# Point defects in crystals that contain tin: maximum atomic spin moment and maximum gap near the Fermi level

Below are maximum atomic spin moment and maximum gap near the Fermi level for 8 point defects in crystals that contain tin. All values come from PBE calculations run in SIESTA 5.4.2. Before these calculations, the structures were relaxed with PBEsol.

| crystal | crystal structure | defect | max. spin moment of an atom (μB) | max. gap near the Fermi level (eV) |
|---|---|---|---|---|
| MgCdSiSnO6 | R3 | Au-doped, cell of 40 atoms | 0.483 | 0.91 |
| TiPtSn | half-Heusler | Ti vacancy, cell of 23 atoms | 0.002 | 0.56 |
| Ti2CdSnO6 | R3 | V-doped, cell of 40 atoms | 2.319 | 0.78 |
| HfSn3O8 | C2/m | Sn vacancy (site 1 of 2), cell of 35 atoms | 0.480 | 1.93 |
| Ba3ZrSn2O9 | P4/mmm | Sn vacancy, cell of 29 atoms | 0.506 | 2.32 |
| MgSnO3 | R-3 | Mg vacancy, cell of 39 atoms | 0.328 | 2.50 |
| MgZnSn2O6 | R3 | Sn vacancy (site 1 of 2), cell of 39 atoms | 0.568 | 1.75 |
| Mg2SiSnN4 | I-4 | Sn vacancy, cell of 31 atoms | 0.707 | 0.90 |

The Mg vacancy in MgSnO3 has the largest maximum gap near the Fermi level in the table (2.50 eV), and the Ti vacancy in TiPtSn has the smallest maximum gap near the Fermi level (0.56 eV). Maximum atomic spin moment and maximum gap near the Fermi level do not appear to be linked in any clear way here. With maximum atomic spin moments of 0.483 μB and 0.480 μB, Au-doped MgCdSiSnO6 and the Sn vacancy in HfSn3O8 are close in maximum atomic spin moment. Their maximum gaps near the Fermi level, 0.91 eV and 1.93 eV, differ clearly.